Crystals of space group R3m and their calculated bulk modulus and shear modulus

For 9 crystals of space group R3m, the bulk modulus and shear modulus given here were obtained from PET-OMAD-S calculations carried out with UPET. The mean atomic mass needs no calculation of the crystal and is obtained from the formula alone.

| crystal | bulk modulus (GPa) | mean atomic mass (u) | shear modulus (GPa) |
|---|---|---|---|
| Zn4HgTe2Se3 | 52.52 | 95.42 | 21 |
| Si3Ge3Sn2 | 62.57 | 67.45 | 31 |
| Ga4InAs2N3 | 101.28 | 58.56 | 39 |
| GeSnC2 | 147.77 | 53.84 | 99 |
| Y2ScInN4 | 173.61 | 49.20 | 100 |
| Al5B2As7 | 77.39 | 48.64 | 41 |
| Rb2IBrO6 | 20.38 | 47.37 | 14 |
| YSc4In2N7 | 186.17 | 42.60 | 114 |
| MgSiGe | 60.47 | 41.67 | 34 |

In general, a higher bulk modulus goes along with a higher shear modulus in this set. This is not without exceptions. Si3Ge3Sn2, whose bulk modulus of 62.57 GPa is higher than that of MgSiGe (60.47 GPa), has a shear modulus of 31 GPa, which is lower than the 34 GPa of MgSiGe. The 3 crystals that contain indium have a mean bulk modulus of 153.69 GPa, while the remaining ones average 70.18 GPa.